Calculated formation energy and density of states near the Fermi level for crystals that contain nickel

The formation energy and density of states near the Fermi level of 8 crystals that contain nickel were calculated with PBEsol in GPAW 26.7.0 and are gathered in the table that follows.

```
crystal     structure  formation energy (eV/atom)  DOS within 0.2 eV of the Fermi level (states/eV per atom)
SrTiNi2P2         R3m                      −0.782                                                       0.39
SrNi2As2       I4/mmm                      −0.692                                                       0.54
SrHfNi4Si4       C2/m                      −0.672                                                       0.64
GaNi6Si2        P-62m                      −0.496                                                       0.56
Al6CoNi2       I4/mmm                      −0.382                                                       0.54
TlNi2S2        I4/mmm                      −0.370                                                       0.88
Fe7Ni            Cmmm                       0.014                                                       1.00
Ni2Ir3Ru         P3m1                       0.054                                                       1.29
```

As a rule, though with exceptions, a crystal whose density of states near the Fermi level is higher also has a higher formation energy. Compare SrHfNi4Si4 with Al6CoNi2. The former has the higher density of states near the Fermi level, 0.64 states/eV per atom against 0.54 states/eV per atom, but its formation energy is lower, −0.672 eV/atom against −0.382 eV/atom.